### Calculated density of states near the Fermi level, distance to the site's neighbours and change in volume per atom of point defects in crystals that contain gallium

Using GPAW with PBE, we obtained the density of states near the Fermi level, distance to the site's neighbours and change in volume per atom of 8 point defects in crystals that contain gallium, listed below.

| crystal | crystal structure | defect | DOS within 0.4 eV of the Fermi level (states/eV per atom) | mean distance to neighbours (Å) | change in volume (%) |
|---|---|---|---|---|---|
| Ta2Ga3 | P4/m | Hg-doped, cell of 30 atoms | 0.44 | 2.933 | 0.93 |
| Ti2AlGa | Pmmm | 25% Ta, +1% biaxial strain in the (001) plane | 0.71 | 2.848 | 0.54 |
| LiGa2Pd | Heusler | Pb-doped, cell of 32 atoms | 0.27 | 2.820 | 3.03 |
| GaNi | CsCl type | In-doped, cell of 32 atoms | 0.47 | 2.636 | 1.67 |
| Ta3Ga2 | P4/mbm | 25% Si | 0.33 | 2.631 | −1.45 |
| Ga2SbAs | R3m | 14.3% Sn | 0.14 | 2.619 | 0.00 |
| AlGa3Sb3As | P3m1 | 16.7% Se | 0.14 | 2.581 | −1.75 |
| Ga3Sb2As | P3m1 | 12.5% Ge | 0.14 | 2.485 | −1.90 |

The 3 crystals that contain antimony have a mean density of states near the Fermi level of 0.14 states/eV per atom, compared with 0.44 states/eV per atom for the rest. Crystals with a higher density of states near the Fermi level tend to have a larger distance to the site's neighbours as well. Compare Ti2AlGa with 25% Ta and Hg-doped Ta2Ga3: the density of states near the Fermi level is higher for Ti2AlGa with 25% Ta (0.71 states/eV per atom against 0.44 states/eV per atom), while the distance to the site's neighbours of Ti2AlGa with 25% Ta is smaller (2.848 Å against 2.933 Å).